Values of defect formation energy and density of states near the Fermi level in point defects in crystals that contain carbon

The table covers 11 point defects in crystals that contain carbon. Their defect formation energy and density of states near the Fermi level were obtained from calculations with PBE in Quantum ESPRESSO.

| crystal | crystal structure | defect | defect formation energy (eV) | DOS within 0.4 eV of the Fermi level (states/eV per atom) |
|---|---|---|---|---|
| TiTaCN | R3m | Ta vacancy, cell of 27 atoms | 2.73 | 0.3 |
| Si5C | C2/m | Si vacancy (site 3 of 5), cell of 23 atoms | 2.68 | 0.2 |
| BaHfCCl | R3m | Cl-on-C antisite, cell of 28 atoms | 0.06 | 0.4 |
| SiC | Imm2 | C-on-Si antisite (site 1 of 3), cell of 30 atoms | -0.25 | 0.0 |
| Zr2HfCN2 | P3m1 | Hf-on-Zr antisite (next to 6 N), cell of 24 atoms | -0.01 | 0.3 |
| Nb2CN | Pmm2 | Nb vacancy (next to 4 C and 2 N), cell of 31 atoms | 4.32 | 0.5 |
| LiBC5 | Amm2 | C vacancy (site 3 of 3), cell of 27 atoms | 5.55 | 0.1 |
| Ta2VC3 | P-3m1 | V vacancy, cell of 23 atoms | 4.23 | 0.3 |
| Hf2TiCN2 | Imm2 | N-on-C antisite, cell of 30 atoms | -1.36 | 0.3 |
| TaVC2 | P4/mmm | V vacancy, cell of 31 atoms | 3.91 | 0.4 |
| NbSiC2 | P6_3mc | Si-on-Nb antisite, cell of 32 atoms | -0.11 | 0.4 |

Density of states near the Fermi level and defect formation energy show no consistent trend with respect to each other here. Crystals that contain hafnium, 3 in total, average -0.44 eV in defect formation energy. The remaining crystals average 2.88 eV. The defect formation energy ranges from -1.36 eV for the N-on-C antisite in Hf2TiCN2 to 5.55 eV for the C vacancy in LiBC5. All defects are neutral. Energies refer to exchange of atoms with the pure elements.